The unnamed code was used to compute the density and volume per atom of 9 crystals of space group P-4m2 with HSE06. The table collects the results. The mean atomic mass is bookkeeping. It follows from the formula of each crystal.

\begin{tabular}{lrrr}
\hline
crystal & density (g/cm³) & volume per atom (Å³) & mean atomic mass (u) \\
\hline
GeSiC2 & 4.7 & 11.0 & 31.18 \\
ScInN2 & 5.2 & 14.9 & 46.95 \\
Nb6CoRh & 9.1 & 16.4 & 89.91 \\
Al3CuP2S2 & 2.9 & 19.6 & 33.82 \\
Cd2SeO & 6.2 & 21.4 & 79.95 \\
Al2AsP & 3.1 & 21.7 & 39.96 \\
In2Cu2SnSb & 7.5 & 22.1 & 99.53 \\
Al3CuP2Te2 & 4.0 & 23.8 & 57.70 \\
Ga3AuAs2Se2 & 6.2 & 23.8 & 89.24 \\
\hline
\end{tabular}

The density ranges from 2.9 g/cm³ for Al3CuP2S2 up to 9.1 g/cm³ for Nb6CoRh. As a rule, the mean atomic mass goes up with the density. It is a tendency, not a law. The tendency does not hold for GeSiC2 and Al2AsP. With 4.7 g/cm³ against 3.1 g/cm³, GeSiC2 has the higher density, but with 31.18 u against 39.96 u, its mean atomic mass is lower. Al2AsP has the heavier atoms, but it is still less dense than GeSiC2. Density is the mean atomic mass over the volume per atom. The volume per atom of Al2AsP is 21.7 Å³, and that of GeSiC2 is 11.0 Å³. The larger volume decides the matter. Split the table in two. The 3 crystals that contain phosphorus average 3.3 g/cm³ in density, the rest 6.5 g/cm³.